# Table of elastic constant C13, effective hole mass, Poisson's ratio and elastic constant C44 for crystals that contain sulfur

For each of the 9 crystals that contain sulfur below, the elastic constant C13, effective hole mass, Poisson's ratio and elastic constant C44 were calculated with PBEsol, using Quantum ESPRESSO.

```
crystal,C13 (GPa),hole mass (mₑ),Poisson's ratio,C44 (GPa)
ZnCd2HgS4 (P-4m2),58.16,0.215,0.3625,28.24
ZnHgS2 (P3m1),48.40,0.160,0.3502,19.73
MgZn2Se2S (I-4m2),52.58,0.348,0.3371,28.31
Zn3Te2S (P3m1),34.48,0.186,0.3035,22.38
Ba3SeS2 (P-6m2),28.03,1.688,0.2808,26.27
ZnBeS2 (P3m1),45.96,0.548,0.2788,38.01
KInS2 (R-3m),27.32,0.666,0.2742,25.58
GeSnS4 (I-4),19.18,0.566,0.2497,18.63
Ca3SeS2 (P-3m1),37.28,0.469,0.2240,47.18
```

Where the effective hole mass is larger, the elastic constant C13 is usually lower, although the relation is not strict. ZnCd2HgS4 and ZnHgS2 run against this trend. The effective hole mass of ZnCd2HgS4 is larger (0.215 mₑ versus 0.160 mₑ), while its elastic constant C13 is higher (58.16 GPa versus 48.40 GPa).

The 5 crystals that contain zinc have a mean effective hole mass of 0.291 mₑ. For the remainder the mean is 0.847 mₑ. The effective hole mass is largest for Ba3SeS2, at 1.688 mₑ, and smallest for ZnHgS2, at 0.160 mₑ.